**Crystals of space group C2/m: Young's modulus, maximum zone-centre phonon frequency without LO shift, formation energy and bulk modulus**

Set out below are the Young's modulus, maximum zone-centre phonon frequency without LO shift, formation energy and bulk modulus of 7 crystals of space group C2/m. Every value was calculated with VASP, using PBE.

<table>
<tr><th>crystal</th><th>Young's modulus (GPa)</th><th>max. phonon at Γ, no LO shift (cm⁻¹)</th><th>formation energy (eV/atom)</th><th>bulk modulus (GPa)</th></tr>
<tr><td>Sc3In2N5</td><td>277</td><td>560.30</td><td>-0.987</td><td>182</td></tr>
<tr><td>NiCu2Pt</td><td>182</td><td>243.92</td><td>-0.099</td><td>182</td></tr>
<tr><td>Ga2O3</td><td>181</td><td>705.82</td><td>-1.841</td><td>155</td></tr>
<tr><td>Y2ScInN4</td><td>249</td><td>554.37</td><td>-1.232</td><td>165</td></tr>
<tr><td>Pb5Te4Se</td><td>61</td><td>108.56</td><td>-0.438</td><td>40</td></tr>
<tr><td>YScN2</td><td>312</td><td>595.90</td><td>-1.767</td><td>172</td></tr>
<tr><td>Ca4AsPI2</td><td>49</td><td>259.21</td><td>-1.462</td><td>32</td></tr>
</table>

There is a general tendency for the formation energy to be lower in those crystals whose maximum zone-centre phonon frequency without LO shift is higher. Compare Sc3In2N5 with Ca4AsPI2. With 560.30 cm⁻¹ against 259.21 cm⁻¹, Sc3In2N5 has a higher maximum zone-centre phonon frequency without LO shift, yet its formation energy of -0.987 eV/atom is higher than the -1.462 eV/atom of Ca4AsPI2.